## Calculated electron affinity and ionisation energy of films with (11-20) faces

The following table contains calculated electron affinity and ionisation energy for 12 films with (11-20) faces. The calculations were done with PW91 in GPAW 26.7.0. All calculations used structures that had previously been relaxed with r2SCAN.

| crystal | crystal structure | film | electron affinity (eV) | ionisation energy (eV) |
|---|---|---|---|---|
| MgO(11-20) | wurtzite | 16.5 Å | 2.385 | 5.66 |
| HfSiC2(11-20) | P3m1 | 5.0 Å | 3.208 | 3.67 |
| KCrS2(11-20) | R-3m | 7.2 Å | 3.221 | 3.41 |
| Zn2BeSeS2(11-20) | P3m1 | 7.5 Å | 3.334 | 5.98 |
| InSb(11-20) | wurtzite | 4.7 Å | 3.427 | 4.88 |
| Mg2SeS(11-20) | – | 8 Å, S at the surface | 3.446 | 6.48 |
| Mg2TeSe(11-20) | – | 8 Å, Te at the surface | 3.450 | 6.15 |
| MgSe(11-20) | – | 8 Å, Se at the surface | 3.543 | 6.41 |
| AlInSbP(11-20) | R3m | 8.6 Å | 3.806 | 4.99 |
| GeSn2Te2Se(11-20) | P3m1 | 8.5 Å | 4.009 | 4.80 |
| B3SbAs2(11-20) | P3m1 | 3.5 Å | 4.138 | 5.25 |
| ZnSiN2(11-20) | P3m1 | 4.6 Å | 4.446 | 5.60 |

For these crystals, knowing the electron affinity says little about the ionisation energy. A similar electron affinity does not imply a similar ionisation energy, as InSb(11-20) and Mg2TeSe(11-20) show: their electron affinities are 3.427 eV and 3.450 eV, their ionisation energies 4.88 eV and 6.15 eV.